### Table of crystals of space group C2/m with volume per atom and density

We calculate volume per atom and density for 10 crystals of space group C2/m with MACE-MPA-0, running MACE, and list the results below. Unlike the other columns, the mean atomic mass is read off the formula rather than computed.

| crystal | volume per atom (Å³) | mean atomic mass (u) | density (g/cm³) |
|---|---|---|---|
| HgPd2Pt | 16.704 | 152 | 15.12 |
| Fe3Ni8Rh | 11.534 | 62 | 8.88 |
| Ta2CoO6 | 12.677 | 57 | 7.52 |
| TaAl6W | 14.770 | 66 | 7.40 |
| Sn2SeS | 26.446 | 87 | 5.47 |
| Sc5InN6 | 11.691 | 35 | 5.01 |
| NaLiY2Se4 | 24.847 | 65 | 4.37 |
| Ca2ScRuO6 | 12.326 | 32 | 4.34 |
| Mg5ZnO6 | 9.725 | 24 | 4.03 |
| Mg2Zn | 19.772 | 38 | 3.19 |

The volume per atom spans from 9.725 Å³ for Mg5ZnO6 to 26.446 Å³ for Sn2SeS. The mean atomic mass and the volume per atom tend to rise together here: a higher mean atomic mass usually comes with a larger volume per atom.

Compare HgPd2Pt with NaLiY2Se4: the mean atomic mass of HgPd2Pt is higher (152 u against 65 u), and still its volume per atom is smaller, at 16.704 Å³ against 24.847 Å³. Mean volume per atom: 11.576 Å³ for the 3 crystals that contain oxygen, 17.966 Å³ for all others. A close match in mean atomic mass (66 u for TaAl6W, 65 u for NaLiY2Se4) goes with a clear difference in volume per atom (14.770 Å³ against 24.847 Å³).